## Data for films with (010) faces that contain silver: surface energy, work function and mean nearest-neighbour distance

Below are 15 films with (010) faces that contain silver with their surface energy, work function and mean nearest-neighbour distance. All values are calculated, with PBE in VASP.

| crystal | crystal structure | film | surface energy (J/m²) | work function (eV) | mean nearest-neighbour distance (Å) |
|---|---|---|---|---|---|
| CuAgO2(010) | C2/m | 7.1 Å | 1.41 | 5.1 | 1.939 |
| ZnAg2SnO4(010) | C2/m | 4.8 Å | 0.88 | 5.2 | 2.009 |
| Ag2PdO2(010) | Immm | 4.6 Å | 0.71 | 5.0 | 2.146 |
| CuAgS2(010) | P2_1/c | 9.3 Å | 0.76 | 5.5 | 2.291 |
| CoAgSi2(010) | Pmn2_1 | 6.5 Å | 0.96 | 4.9 | 2.364 |
| CoCuAg(010) | P2_1/m | 4.0 Å | 1.29 | 4.3 | 2.457 |
| AgBiS(010) | Pnma | 8.8 Å | 0.28 | 4.4 | 2.494 |
| Al2NiAg(010) | C2/m | 4.3 Å | 1.32 | 4.4 | 2.549 |
| Al2CuAg(010) | Cm | 5.9 Å | 0.93 | 4.1 | 2.583 |
| Al2CuAg2(010) | Immm | 3.9 Å | 1.05 | 4.1 | 2.614 |
| AgMo4(010) | Fmmm | 6.6 Å | 2.21 | 4.6 | 2.659 |
| Cu2AgSn(010) | P2_1/m | 4.5 Å | 0.73 | 4.4 | 2.669 |
| Ca2AgSi(010) | Amm2 | 7.8 Å | 0.70 | 3.0 | 2.810 |
| CdAg2(010) | Immm | 8.3 Å | 0.79 | 4.1 | 2.938 |
| CdAg2Sn(010) | P2_1/m | 9.6 Å | 0.44 | 4.2 | 2.969 |

I find that a larger work function usually goes with a smaller mean nearest-neighbour distance here. The tendency does not hold for AgMo4(010) and CoCuAg(010). The work function of AgMo4(010) is larger (4.6 eV against 4.3 eV), but its mean nearest-neighbour distance (2.659 Å) is larger than that of CoCuAg(010) (2.457 Å). No crystal here has a mean nearest-neighbour distance above that of CdAg2Sn(010) (2.969 Å) or below that of CuAgO2(010) (1.939 Å).